The change in volume per atom and distance to the site's neighbours shown here for 8 tantalum-doped crystals that contain silicon are calculated values. SevenNet was used, with SevenNet-l3i5 as the method.

<table>
<tr><th>crystal</th><th>crystal structure</th><th>defect</th><th>change in volume (%)</th><th>mean distance to neighbours (Å)</th></tr>
<tr><td>CrSi2</td><td>I4/mmm</td><td>Ta-doped, cell of 27 atoms</td><td>3.17</td><td>2.5815</td></tr>
<tr><td>SiGe</td><td>Pmma</td><td>Ta-doped, cell of 32 atoms</td><td>1.40</td><td>2.5294</td></tr>
<tr><td>MoSi2</td><td>I4/mmm</td><td>Ta-doped, cell of 27 atoms</td><td>1.17</td><td>2.6552</td></tr>
<tr><td>TiSi2O6</td><td>C222</td><td>Ta-doped, cell of 36 atoms</td><td>1.16</td><td>1.8645</td></tr>
<tr><td>TiSi2</td><td>Fddd</td><td>Ta-doped, cell of 36 atoms</td><td>0.42</td><td>2.6998</td></tr>
<tr><td>ZrHfTi2Si8</td><td>Pm</td><td>Ta-doped, cell of 24 atoms</td><td>0.36</td><td>2.7472</td></tr>
<tr><td>Ti3PtSi4</td><td>Pm</td><td>Ta-doped, cell of 32 atoms</td><td>0.13</td><td>2.6950</td></tr>
<tr><td>ScCuSi</td><td>P-62m</td><td>Ta-doped, cell of 27 atoms</td><td>-1.51</td><td>2.9632</td></tr>
</table>

Change in volume per atom and distance to the site's neighbours tend to run in opposite directions: where the change in volume per atom is larger, the distance to the site's neighbours is mostly smaller. An exception is found for Ta-doped CrSi2 and Ta-doped TiSi2O6: the change in volume per atom of Ta-doped CrSi2 is larger (3.17 % against 1.16 %), yet its distance to the site's neighbours is larger (2.5815 Å against 1.8645 Å). The largest change in volume per atom in the table is found for Ta-doped CrSi2 (3.17 %), the smallest for Ta-doped ScCuSi (-1.51 %). Ta-doped MoSi2 and Ta-doped TiSi2O6 are almost alike in change in volume per atom (1.17 %, 1.16 %) but clearly apart in distance to the site's neighbours (2.6552 Å, 1.8645 Å).